Calculated density and minimum direct gap of crystals that contain oxygen

The table lists the density and minimum direct gap of 11 crystals that contain oxygen, calculated with PBE in GPAW.

| crystal | structure | density (g/cm³) | minimum direct gap (eV) |
|---|---|---|---|
| TiSi3O8 | Immm | 4.1 | 1.8 |
| K2HgO2 | I4/mmm | 4.6 | 2.2 |
| CdSnO3 | R-3 | 6.9 | 1.1 |
| PbSbAsO6 | P312 | 6.5 | 2.4 |
| SiGe3O8 | C2/m | 5.5 | 1.8 |
| BaSnO2F2 | R3m | 5.9 | 2.1 |
| Zr3Hf3Ti2O16 | C2 | 7.2 | 3.4 |
| Sr2TiSnO6 | Amm2 | 5.5 | 3.2 |
| TaTlO4 | Cmc2_1 | 8.7 | 1.1 |
| HfZn2SnO6 | R3 | 7.4 | 2.5 |
| Ba2TaBiO6 | R-3 | 7.8 | 2.6 |

Across the table, the density spans from 4.1 g/cm³ for TiSi3O8 up to 8.7 g/cm³ for TaTlO4. We find no clear link between the minimum direct gap and the density in this set. The volumes from PBE are usually slightly larger than measured. Consequently, the densities are slightly underestimated.